The following table reports calculated values of the elastic constant C11, bulk modulus and density for 9 crystals of space group P6/mmm, obtained at the PET-MAD-S 1.6 level in UPET 0.3.1.

| crystal | C11 (GPa) | bulk modulus (GPa) | density (g/cm³) |
|---|---|---|---|
| NaAlGa3 | 61.31 | 46 | 4.43 |
| NaZn3Al | 81.92 | 57 | 4.74 |
| CaAl2 | 133.51 | 47 | 2.32 |
| La2Al3Ga3Pt4 | 165.78 | 107 | 10.07 |
| Nb4Al3 | 278.49 | 150 | 6.42 |
| NbB2 | 430.42 | 198 | 6.80 |
| Zr3NbB8 | 437.30 | 192 | 6.26 |
| HfB2 | 457.77 | 189 | 11.33 |
| MoB2 | 463.42 | 219 | 7.43 |

The highest elastic constant C11 in the set belongs to MoB2 (463.42 GPa), and the lowest to NaAlGa3 (61.31 GPa). On the whole, the elastic constant C11 and the bulk modulus rise together: where the elastic constant C11 is higher, the bulk modulus is usually higher too. One departure from the trend concerns HfB2 and NbB2. Although the elastic constant C11 of HfB2 is higher, at 457.77 GPa compared with 430.42 GPa, its bulk modulus is lower, 189 GPa against 198 GPa. For the 4 crystals that contain boron, the mean elastic constant C11 comes to 447.23 GPa, and for the remaining crystals to 144.20 GPa.